### Calculated mean nearest-neighbour distance, formation energy and density of states near the Fermi level for crystals of three elements

This table holds calculated values of the mean nearest-neighbour distance, formation energy and density of states near the Fermi level for 12 crystals of three elements. The calculations were done in GPAW at the LDA level.

```
crystal   structure  mean nearest-neighbour distance (Å)  formation energy (eV/atom)  DOS within 0.2 eV of the Fermi level (states/eV per atom)
Li2AuAs     Heusler                                2.641                       -0.51                                                      0.291
YB2C2        P4/mbm                                1.733                       -0.53                                                      0.171
Cu2AgSn       P-6m2                                2.636                        0.24                                                      0.351
TiW2N3        P-6m2                                2.128                       -1.13                                                      0.354
Cu2SiO4       I-42m                                1.725                       -1.60                                                      0.474
HfTa2C3        Immm                                2.217                       -0.83                                                      0.272
Mg2Cu3Au       R-3m                                2.597                       -0.25                                                      0.421
Zr2TiC3       P-3m1                                2.245                       -0.90                                                      0.151
Cu5AgSn2         Pm                                2.600                        0.01                                                      0.262
Ta2VC3         Immm                                2.139                       -0.60                                                      0.417
CuAuSn       I4/mmm                                2.649                       -0.13                                                      0.285
Li2InAg       F-43m                                2.764                       -0.36                                                      0.308
```

In this table, the mean nearest-neighbour distance and the density of states near the Fermi level show no clear relation to each other.